Table of c-axis lattice thermal conductivity at 300 K and Poisson's ratio for crystals of space group I-4m2 that contain sulfur

For 9 crystals of space group I-4m2 that contain sulfur, the c-axis lattice thermal conductivity at 300 K and Poisson's ratio were calculated with PET-MAD-S 1.6, using UPET, and are collected in the table below.

```json
[
  {"crystal": "Mg2Zn3SeS4", "c-axis lattice thermal conductivity at 300 K (W/(m K))": 9.12, "Poisson's ratio": 0.320},
  {"crystal": "Mg3SeS2", "c-axis lattice thermal conductivity at 300 K (W/(m K))": 12.85, "Poisson's ratio": 0.338},
  {"crystal": "Zn3Be2SeS4", "c-axis lattice thermal conductivity at 300 K (W/(m K))": 16.87, "Poisson's ratio": 0.268},
  {"crystal": "Cd2HgSeS2", "c-axis lattice thermal conductivity at 300 K (W/(m K))": 0.79, "Poisson's ratio": 0.382},
  {"crystal": "Cd3SeS2", "c-axis lattice thermal conductivity at 300 K (W/(m K))": 6.51, "Poisson's ratio": 0.381},
  {"crystal": "MgHg4S5", "c-axis lattice thermal conductivity at 300 K (W/(m K))": 0.70, "Poisson's ratio": 0.386},
  {"crystal": "Zn3Cd2SeS4", "c-axis lattice thermal conductivity at 300 K (W/(m K))": 2.62, "Poisson's ratio": 0.343},
  {"crystal": "MgZn4S5", "c-axis lattice thermal conductivity at 300 K (W/(m K))": 13.60, "Poisson's ratio": 0.313},
  {"crystal": "MgZn2SeS2", "c-axis lattice thermal conductivity at 300 K (W/(m K))": 11.49, "Poisson's ratio": 0.311}
]
```

The highest c-axis lattice thermal conductivity at 300 K belongs to Zn3Be2SeS4, at 16.87 W/(m K). The lowest c-axis lattice thermal conductivity at 300 K belongs to MgHg4S5, at 0.70 W/(m K). As a tendency, a higher Poisson's ratio goes with a lower c-axis lattice thermal conductivity at 300 K. A few crystals may depart from it. An exception can be seen in Mg3SeS2 and Mg2Zn3SeS4. With a Poisson's ratio of 0.338 against 0.320, Mg3SeS2 has the higher Poisson's ratio, and still its c-axis lattice thermal conductivity at 300 K is higher: 12.85 W/(m K) against 9.12 W/(m K) for Mg2Zn3SeS4. If we take only the 3 crystals that contain cadmium, the mean c-axis lattice thermal conductivity at 300 K is 3.31 W/(m K). The crystals outside this group give a mean of 10.77 W/(m K).